### Crystals of space group Pmma compared by maximum zone-centre phonon frequency without LO shift, minimum optical phonon frequency and formation energy

Here are 15 crystals of space group Pmma, each with its maximum zone-centre phonon frequency without LO shift, minimum optical phonon frequency and formation energy. None of these numbers is measured. They come from MACE-MPA-0 calculations that I ran in MACE.

```
crystal	max. phonon at Γ, no LO shift (cm⁻¹)	min. optical phonon at Γ (cm⁻¹)	formation energy (eV/atom)
TiSiO4	1117.3	-104	-3.033
LuHfNO2	989.2	-333	-2.525
LuZrNO2	930.2	-339	-2.367
LaZrNO2	878.7	-229	-2.707
ZnGeSnO4	635.7	-201	-1.449
ZnCdSnO4	635.4	50	-1.560
NbMoN2	571.6	67	-0.661
InAu3O2	479.9	-40	-0.198
BaCuO2	462.4	89	-1.680
Al4CdCo	375.1	34	-0.182
TiRu2W	299.4	49	-0.296
CaPbO2	295.3	64	-2.036
KCaIBr2	191.2	-40	-1.926
RbCaIBr2	188.1	-30	-1.962
RuMo	146.1	95	0.027
```

As a rule of thumb, the maximum zone-centre phonon frequency without LO shift and the minimum optical phonon frequency pull in opposite directions here: where the maximum zone-centre phonon frequency without LO shift is higher, the minimum optical phonon frequency tends to be lower. The rule does not hold for NbMoN2 compared with KCaIBr2. Its maximum zone-centre phonon frequency without LO shift is higher (571.6 cm⁻¹ versus 191.2 cm⁻¹), but its minimum optical phonon frequency is higher (67 cm⁻¹ versus -40 cm⁻¹). Splitting the table in two, I get a mean minimum optical phonon frequency of -208 cm⁻¹ for the 4 crystals that contain nitrogen and of -3 cm⁻¹ for the rest. I find ZnGeSnO4 and ZnCdSnO4 close in maximum zone-centre phonon frequency without LO shift (635.7 cm⁻¹ and 635.4 cm⁻¹) but well apart in minimum optical phonon frequency (-201 cm⁻¹ and 50 cm⁻¹). RuMo has the highest minimum optical phonon frequency here (95 cm⁻¹), while LuZrNO2 sits at the other end with -339 cm⁻¹. A word on reading the table: negative entries are really imaginary frequencies, and any such entry means the crystal is not stable in this arrangement.